Density and basal-plane phonon-limited resistivity at 300 K for a set of crystals of space group R-3m

The table lists the density and basal-plane phonon-limited resistivity at 300 K of 6 crystals of space group R-3m, calculated with r2SCAN in the unnamed code.

| crystal | density (g/cm³) | basal-plane phonon-limited resistivity at 300 K (μΩ cm) |
|---|---|---|
| Ag5Pt3 | 14.3 | 5 |
| Pd5Pt3 | 15.4 | 12 |
| Ta3Mo2 | 14.4 | 12 |
| HfTiC2 | 9.2 | 14 |
| Hf2Al3Ni | 8.5 | 33 |
| V2AlC | 4.8 | 43 |

Crystals with a higher density mostly have a lower basal-plane phonon-limited resistivity at 300 K. Pd5Pt3 and Ag5Pt3 run against this tendency. Pd5Pt3 has the higher density, 15.4 g/cm³ against 14.3 g/cm³, but its basal-plane phonon-limited resistivity at 300 K, 12 μΩ cm, is higher than the 5 μΩ cm of Ag5Pt3. Highest value of density: Pd5Pt3, 15.4 g/cm³. Lowest value: V2AlC, 4.8 g/cm³.